For 8 crystals of three elements, the volume per atom, density and formation energy given here were calculated with revPBE, using SIESTA. It is generally the case that revPBE slightly overestimates volumes and therefore slightly underestimates densities.

```
crystal	structure	volume per atom (Å³)	density (g/cm³)	formation energy (eV/atom)
TiNbGe4	F222	16.9	7.1	-0.32
YAl2Ru3	P6/mmm	17.4	7.1	-0.38
TiPdSi	F222	15.5	6.5	-0.42
GaInS3	R3c	21.6	4.3	-0.50
TaNbC	P3m1	14.2	11.2	-0.62
ScAlN2	P3m1	12.8	3.3	-1.53
ScGaO3	R32	11.3	4.8	-2.51
ZrHfO4	P-4m2	11.7	7.9	-3.33
```

Crystals with a higher formation energy tend, on the whole, to have a larger volume per atom as well. The tendency does not hold for TiNbGe4 and GaInS3. With a formation energy of -0.32 eV/atom, TiNbGe4 exceeds GaInS3 (-0.50 eV/atom) in this respect, but its volume per atom of 16.9 Å³ is smaller than that of GaInS3, which is 21.6 Å³. At the upper end of the volume per atom values stands GaInS3, with 21.6 Å³. At the lower end stands ScGaO3, with 11.3 Å³.